Each of the 10 crystals of four elements in the table has its Poisson's ratio, transverse speed of sound, density and minimum direct gap listed, as calculated with PBEsol in the unnamed code.

| crystal | Poisson's ratio | transverse speed of sound (km/s) | density (g/cm³) | minimum direct gap (eV) |
|---|---|---|---|---|
| RbSeCF3 (P2_1/c) | 0.312 | 1.1 | 2.96 | 3.681 |
| LiCuBrCl (P3m1) | 0.388 | 1.6 | 3.70 | 1.273 |
| CsRbPb2Cl6 (Pmn2_1) | 0.299 | 1.3 | 4.47 | 3.345 |
| Zn2Cd4SeS5 (P3m1) | 0.356 | 2.0 | 4.86 | 0.648 |
| Al2Ag2TeSe3 (C2) | 0.360 | 1.9 | 5.18 | 1.013 |
| K2BiSbTe4 (C2/m) | 0.261 | 1.7 | 5.40 | 1.249 |
| SrCaSn2O6 (Fm-3m) | 0.260 | 4.0 | 5.81 | 1.536 |
| ScAlInN3 (P3m1) | 0.250 | 4.6 | 5.93 | 1.699 |
| ZrHfGe2O8 (C2/m) | 0.260 | 3.6 | 6.65 | 2.107 |
| BaTi2PbO6 (Fm-3m) | 0.257 | 3.9 | 7.25 | 1.919 |

- The highest Poisson's ratio in the table belongs to LiCuBrCl, at 0.388. At the other end is ScAlInN3, with 0.250.
- In most pairs, the crystal with the higher Poisson's ratio has the lower density.
- An exception appears with Al2Ag2TeSe3 (Poisson's ratio 0.360, density 5.18 g/cm³) and RbSeCF3 (Poisson's ratio 0.312, density 2.96 g/cm³): the crystal with the higher Poisson's ratio, Al2Ag2TeSe3, has the higher density.
- For K2BiSbTe4 and BaTi2PbO6 the Poisson's ratio is almost the same, 0.261 and 0.257, but the densities differ clearly, at 5.40 g/cm³ and 7.25 g/cm³.